**Calculated values: surface energy and mean nearest-neighbour distance of films that contain nickel**

For 9 films that contain nickel, the surface energy and mean nearest-neighbour distance were computed with MEAM using LAMMPS, and the results are given in the table.

```
crystal       crystal structure    film  surface energy (J/m²)  mean nearest-neighbour distance (Å)
NiPt(10-10)                R-3m   6.2 Å                   1.87                                2.524
Ni4Pt3(100)                C2/m   5.3 Å                   2.03                                2.516
Ni6Pt(100)                 C2/m  10.0 Å                   1.75                                2.491
NiCu4(001)                 C2/m   5.4 Å                   1.42                                2.484
CoNi4(100)                 C2/m  10.6 Å                   1.96                                2.465
Fe5Ni(010)                 Cmmm  12.1 Å                   2.32                                2.455
Al2Ni(11-20)          CdI2 type   5.6 Å                   1.23                                2.449
NiCu(11-20)                R-3m   4.9 Å                   1.65                                2.431
FeCoNi(100)                I4mm   5.0 Å                   2.12                                2.398
```

The surface energy and the mean nearest-neighbour distance of these crystals show no evident connection. At 2.524 Å, NiPt(10-10) has the largest mean nearest-neighbour distance in the table, and FeCoNi(100), at 2.398 Å, has the smallest.